Mean nearest-neighbour distance and surface energy of films with (001) faces

We report here the mean nearest-neighbour distance and surface energy of 15 films with (001) faces, as calculated at the PET-OMat-S level in UPET.

```
crystal           crystal structure    film  mean nearest-neighbour distance (Å)  surface energy (J/m²)
Al(001)                         fcc  10.0 Å                                 2.85                  0.904
Na2S(001)                      Pnma   4.2 Å                                 2.66                  0.287
TiTa2Si3Ge3(001)                 C2   6.7 Å                                 2.61                  1.759
In2Ni3Sb2(001)                 C2/m  15.4 Å                                 2.59                  0.883
MoAs(001)                      Pnma   9.6 Å                                 2.54                  1.715
YNi(001)                       Pnma   5.4 Å                                 2.53                  1.098
TiSi(001)                      Pnma   9.8 Å                                 2.47                  2.310
Co(001)                         fcc   8.7 Å                                 2.46                  2.607
ZnAs(001)                      Pbca   7.6 Å                                 2.45                  0.372
NiPdSiGe(001)                P2_1/m   6.0 Å                                 2.36                  1.041
Sr2CrO4(001)                 I4/mmm  12.7 Å                                 2.11                  0.521
TiN(001)                  rock salt   6.4 Å                                 2.07                  1.090
Fe2N(001)                      Pbcn   4.7 Å                                 1.86                  1.483
SiGeO4(001)                    P2_1   7.0 Å                                 1.63                  1.410
NaClO4(001)                    Cmcm  14.2 Å                                 1.62                  0.121
```

Co(001) shows the highest surface energy (2.607 J/m²) and NaClO4(001) the lowest (0.121 J/m²). The data show no consistent trend linking the surface energy to the mean nearest-neighbour distance. Of the crystals in the table, 3 contain titanium. Their mean surface energy is 1.720 J/m², whereas the remaining crystals average 1.037 J/m².